### Point defects in crystals that contain niobium: change in volume per atom and distance to the site's neighbours

Listed are 9 point defects in crystals that contain niobium with their change in volume per atom and distance to the site's neighbours, as calculated with PBE in Quantum ESPRESSO.

```
crystal,crystal structure,defect,change in volume (%),mean distance to neighbours (Å)
NbNiSi,half-Heusler,"Hf-doped, cell of 24 atoms",0.678,2.4872
TaNbP2,Imm2,8.33% Ge,1.062,2.5861
TaNb3C2,P3m1,"O-doped, cell of 24 atoms",-0.356,2.2300
NbVN2,P-6m2,11.1% Zr,0.773,2.2554
Nb,bcc,3.12% V,-0.804,2.8186
NbN,NiAs type,5.56% P,2.810,2.3550
Ta2NbMo4,Fmm2,25% W,0.203,2.9684
Ta3NbO10,Pmm2,"Re-doped, cell of 28 atoms",0.441,2.1133
HfNb5N6,P-6m2,16.7% O,0.826,2.3013
```

The largest change in volume per atom is found for NbN with 5.56% P and the smallest change in volume per atom for Nb with 3.12% V, at 2.810 % and -0.804 %. In this set, the change in volume per atom does not follow the distance to the site's neighbours in any clear way. Of the crystals listed, 3 contain nitrogen. Their mean change in volume per atom is 1.470 %, compared with 0.204 % for the others.